Calculated density of states near the Fermi level and outward shift of the neighbours for point defects in crystals that contain hafnium

PBEsol calculations in the unnamed plane-wave code gave the density of states near the Fermi level and outward shift of the neighbours listed here for 9 point defects in crystals that contain hafnium.

| crystal | crystal structure | defect | DOS within 0.4 eV of the Fermi level (states/eV per atom) | mean outward shift of neighbours (Å) |
|---|---|---|---|---|
| Zr4Hf4C3N5 | Cm | C vacancy (next to 3 Hf and 3 Zr), cell of 31 atoms | 0.27 | 0.07 |
| HfTiNbN3 | Imm2 | Hf vacancy, cell of 29 atoms | 0.36 | 0.04 |
| HfTiSi4 | P2_1/m | Hf-on-Ti antisite, cell of 24 atoms | 0.26 | 0.04 |
| Hf2AlN | P6_3/mmc | N vacancy, cell of 31 atoms | 0.45 | 0.04 |
| Hf2Ti3N5 | I4/mmm | N vacancy (next to 5 Hf and 1 Ti), cell of 49 atoms | 0.39 | 0.03 |
| Hf2CO | R-3m | O vacancy, cell of 27 atoms | 0.30 | −0.01 |
| HfTi4N4 | I4/m | Ti-on-Hf antisite, cell of 36 atoms | 0.46 | −0.06 |
| HfReSi | P-62m | Hf vacancy, cell of 26 atoms | 0.52 | −0.06 |
| HfPtTe2Se2 | – | Te vacancy (next to 1 Hf and 2 Pt), sheet, cell of 35 atoms | 0.23 | −0.08 |

The Hf vacancy in HfReSi tops the table in density of states near the Fermi level with 0.52 states/eV per atom, while the Te vacancy in HfPtTe2Se2 is at the bottom with 0.23 states/eV per atom. No clear trend connects outward shift of the neighbours with density of states near the Fermi level in this table.